Density of states near the Fermi level and substitution energy for point defects in crystals that contain aluminium

For this exercise, 8 point defects in crystals that contain aluminium were calculated with r2SCAN+D3(BJ) in the unnamed plane-wave code, and the table gives their density of states near the Fermi level and substitution energy.

```
crystal,crystal structure,defect,DOS within 0.4 eV of the Fermi level (states/eV per atom),substitution energy (eV)
AlMoB,Cmcm,"Cl-doped, cell of 30 atoms",0.245,6.63
La3AlO,Pm-3m,"N-doped, cell of 40 atoms",0.584,2.75
Al3Ru2,I4/mmm,"Cd-doped, cell of 45 atoms",0.301,2.63
AlP,NiAs type,"Ge-doped, cell of 48 atoms",0.173,1.93
ThAl2Au2,P4/nmm,"Ag-doped, cell of 30 atoms",0.371,1.34
Al4CuPt,R-3m,"Ge-doped, cell of 24 atoms",0.317,0.63
TiNbAl6,C2/m,"Ga-doped, cell of 24 atoms",0.296,0.04
TaAl4Ir5,P4/mmm,"Nb-doped, cell of 40 atoms",0.187,0.04
```

Looking down the density of states near the Fermi level column, the largest value belongs to N-doped La3AlO (0.584 states/eV per atom) and the smallest to Ge-doped AlP (0.173 states/eV per atom). For this set, the density of states near the Fermi level and the substitution energy appear to be unrelated. We consider neutral defects only, with energies given for atoms exchanged with the pure elements.